Volume per atom and density of states near the Fermi level for a set of crystals that contain germanium

The table below lists volume per atom and density of states near the Fermi level for 11 crystals that contain germanium, all calculated at the r2SCAN level with VASP.

```
crystal,volume per atom (Å³),DOS within 0.2 eV of the Fermi level (states/eV per atom)
SiGe3Pb2 (Cm),27.8,0.08
TiGe2 (Fddd),15.8,0.33
NbW2Si4Ge2 (C2/m),14.3,0.27
Si2Ge3Sn2C (R3m),22.1,0.16
MnNiRhGe (F-43m),13.1,0.74
LaAlGe (P-6m2),23.6,0.21
Ti3CoPd2Ge3 (Amm2),14.9,0.76
TaPtGe (P4/nmm),17.0,0.64
NiPtSiGe (Pmn2_1),14.3,0.30
Au2GeTe3 (Imm2),30.4,0.21
In2CdGeBi4 (I-42m),36.7,0.07
```

Crystals with a higher density of states near the Fermi level mostly have a smaller volume per atom, though not in every case. Against this trend, TaPtGe has a higher density of states near the Fermi level than NbW2Si4Ge2 (0.64 states/eV per atom and 0.27 states/eV per atom), but its volume per atom of 17.0 Å³ is larger than the 14.3 Å³ of NbW2Si4Ge2. Among these crystals, Ti3CoPd2Ge3 has the highest density of states near the Fermi level (0.76 states/eV per atom) and In2CdGeBi4 the lowest (0.07 states/eV per atom).